**The volume per atom, density of states near the Fermi level and density of crystals that contain germanium**

The table collects calculated volume per atom, density of states near the Fermi level and density for 7 crystals that contain germanium. The method was PBEsol, and the program VASP.

```
crystal,structure,volume per atom (Å³),DOS within 0.2 eV of the Fermi level (states/eV per atom),density (g/cm³)
CsGe,Cmcm,38.119,0.628,4.477
Si2Ge5C,P3m1,19.211,0.092,4.660
GeSn5,F222,25.433,0.442,7.249
Au2GeSe3,Imm2,24.777,0.287,7.858
Ti2TaGe6,C222,15.564,0.338,8.446
Pd3Ir3Si2Ge,P-6,14.247,0.670,13.270
Pd3Pt2IrGe3,Pm,15.041,0.350,13.733
```

- Looking down the column for volume per atom, we find the largest value for CsGe (38.119 Å³) and the smallest for Pd3Ir3Si2Ge (14.247 Å³).
- There is a tendency for volume per atom and density to run in opposite directions: a larger volume per atom generally comes with a lower density.
- Not every pair fits, however. For GeSn5 and Si2Ge5C the volume per atom is 25.433 Å³ and 19.211 Å³, and the density is 7.249 g/cm³ and 4.660 g/cm³, so the larger volume per atom here goes with the higher density.
- Although the atoms of GeSn5 take up more room than those of Si2Ge5C, GeSn5 has the higher density. The reason is its larger mean atomic mass, 111 u compared with 54 u, since density equals mean atomic mass over volume per atom.